# Change in volume per atom, distance to the site's neighbours and maximum gap near the Fermi level, aluminium-doped crystals that contain sulfur

This table gives 6 aluminium-doped crystals that contain sulfur with their change in volume per atom, distance to the site's neighbours and maximum gap near the Fermi level, calculated in CP2K with PBE.

| crystal | crystal structure | defect | change in volume (%) | mean distance to neighbours (Å) | max. gap near the Fermi level (eV) |
|---|---|---|---|---|---|
| Pb5Se3S2 | C2/m | Al-doped, cell of 30 atoms | -1.1 | 2.67 | 0.60 |
| Pb3Se2S | Immm | Al-doped, cell of 30 atoms | -1.5 | 2.62 | 0.49 |
| SnS2 | Fd-3m | Al-doped, cell of 24 atoms | -3.0 | 2.47 | 0.93 |
| SnPbTeS | R3m | Al-doped, cell of 28 atoms | -2.8 | 2.40 | 0.71 |
| HfSnSe2S2 | C2 | Al-doped, cell of 30 atoms | -1.1 | 2.33 | 0.66 |
| CdZnS2 | P-4m2 | Al-doped, cell of 32 atoms | -0.2 | 2.31 | 1.35 |

Al-doped CdZnS2 has the largest maximum gap near the Fermi level at 1.35 eV. Al-doped Pb3Se2S has the smallest maximum gap near the Fermi level at 0.49 eV. Maximum gap near the Fermi level tends to be smaller where distance to the site's neighbours is larger. One exception: the distance to the site's neighbours of Al-doped SnS2 is larger than that of Al-doped HfSnSe2S2, 2.47 Å against 2.33 Å, yet its maximum gap near the Fermi level, 0.93 eV, is larger than 0.66 eV. Crystals that contain selenium (3 of them) average 0.58 eV in maximum gap near the Fermi level. The others average 1.00 eV.